The table below lists the elastic constant C12 and Young's modulus of 12 crystals that contain thallium. All values were calculated with PET-OMAD-S in UPET 0.3.1.

```json
[
  {"crystal": "TlCu2Se2 (I4/mmm)", "C12 (GPa)": 33.5, "Young's modulus (GPa)": 46.2},
  {"crystal": "MgTlH3 (cubic perovskite)", "C12 (GPa)": 26.9, "Young's modulus (GPa)": 55.5},
  {"crystal": "TlCuSe2 (I-42d)", "C12 (GPa)": 48.0, "Young's modulus (GPa)": 48.8},
  {"crystal": "Y3TlC (Pm-3m)", "C12 (GPa)": 32.5, "Young's modulus (GPa)": 150.1},
  {"crystal": "TlCuTe2 (I-42d)", "C12 (GPa)": 39.1, "Young's modulus (GPa)": 41.7},
  {"crystal": "TlNi2S2 (I4/mmm)", "C12 (GPa)": 48.6, "Young's modulus (GPa)": 35.2},
  {"crystal": "TlHg (CsCl type)", "C12 (GPa)": 31.8, "Young's modulus (GPa)": 8.1},
  {"crystal": "LuTlS2 (R-3m)", "C12 (GPa)": 36.5, "Young's modulus (GPa)": 48.9},
  {"crystal": "Li2MgTl (Heusler)", "C12 (GPa)": 26.9, "Young's modulus (GPa)": 46.5},
  {"crystal": "InTlS2 (R-3m)", "C12 (GPa)": 37.7, "Young's modulus (GPa)": 63.4},
  {"crystal": "Cs2GaTlCl6 (P4/mmm)", "C12 (GPa)": 15.2, "Young's modulus (GPa)": 28.5},
  {"crystal": "TlSbTe2 (R-3m)", "C12 (GPa)": 19.5, "Young's modulus (GPa)": 45.1}
]
```

The Young's modulus ranges from 8.1 GPa for TlHg to 150.1 GPa for Y3TlC. There is no discernible relation between the elastic constant C12 and the Young's modulus in these data.